### Point defects in crystals that contain oxygen and their outward shift of the neighbours, defect formation energy and maximum shift of a host atom

Calculations with UPET at the PET-OMat-S level have now been completed for 6 point defects in crystals that contain oxygen, and the table gives their outward shift of the neighbours, defect formation energy and maximum shift of a host atom.

```
crystal   crystal structure                                      defect  mean outward shift of neighbours (Å)  defect formation energy (eV)  max. shift of a host atom (Å)
BaTiO3                 P4mm                Ti vacancy, cell of 39 atoms                                 0.208                         13.61                          0.308
La2O3                  Ia-3  La vacancy (site 2 of 2), cell of 39 atoms                                 0.414                         12.49                          0.424
ZnAlInO4                R3m                Al vacancy, cell of 48 atoms                                 0.308                         10.40                          0.375
TiZn2O4              P4_322  Zn vacancy (6-fold site), cell of 27 atoms                                 0.144                          4.64                          0.272
HfO2               P4_2/nmc                 O vacancy, cell of 23 atoms                                -0.065                          0.94                          0.082
Mg2ZnO3                Pmmm         Mg-on-Zn antisite, cell of 48 atoms                                -0.029                         -2.81                          0.031
```

Where the outward shift of the neighbours is larger, the maximum shift of a host atom is usually larger too. The trend does not hold for the Mg-on-Zn antisite in Mg2ZnO3 and the O vacancy in HfO2. Although the Mg-on-Zn antisite in Mg2ZnO3 has the larger outward shift of the neighbours (-0.029 Å against -0.065 Å), its maximum shift of a host atom is smaller: 0.031 Å against 0.082 Å. For outward shift of the neighbours, the range runs from -0.065 Å for the O vacancy in HfO2 up to 0.414 Å for the La vacancy in La2O3. Each defect is neutral, and its energy is for atoms exchanged with the pure elements.